# Table of formation energy, mean nearest-neighbour distance, density and maximum atomic spin moment: crystals that contain boron

The table below lists the formation energy, mean nearest-neighbour distance, density and maximum atomic spin moment of 13 crystals that contain boron, as calculated with PBE in VASP.

```
crystal	formation energy (eV/atom)	mean nearest-neighbour distance (Å)	density (g/cm³)	max. spin moment of an atom (μB)
CoPd3B2 (Fmm2)	-0.023	2.274	9.873	1.2
MnFeB2 (Pmn2_1)	-0.454	1.976	6.738	1.8
FePd3B2 (Fmm2)	-0.029	2.294	9.633	2.6
FeB (I4_1/amd)	-0.381	1.968	6.900	1.4
Fe3CoNi2B6 (Amm2)	-0.344	1.962	7.120	1.0
NdCoB2 (Pmn2_1)	-0.274	2.052	7.348	3.2
Fe2CoNiB2 (Fmm2)	-0.251	2.134	7.819	1.9
CeB5C (P4mm)	-0.321	1.785	5.130	0.2
MnCoNi2B2 (Fmm2)	-0.267	2.131	7.851	2.2
Fe4B3 (C2/c)	-0.323	1.967	7.098	1.9
MnFeB (Fmmm)	-0.330	2.141	7.510	1.8
MnCoB2 (Pmn2_1)	-0.424	1.968	6.994	1.8
VInB2O6 (R-3)	-2.176	1.535	4.695	1.8
```

On the whole, the mean nearest-neighbour distance is larger where the density is higher, though the tendency is not without exceptions. An exception is Fe3CoNi2B6: its density is higher than that of MnFeB2 (7.120 g/cm³ against 6.738 g/cm³), yet its mean nearest-neighbour distance is smaller (1.962 Å against 1.976 Å). The density ranges from 4.695 g/cm³ for VInB2O6 to 9.873 g/cm³ for CoPd3B2.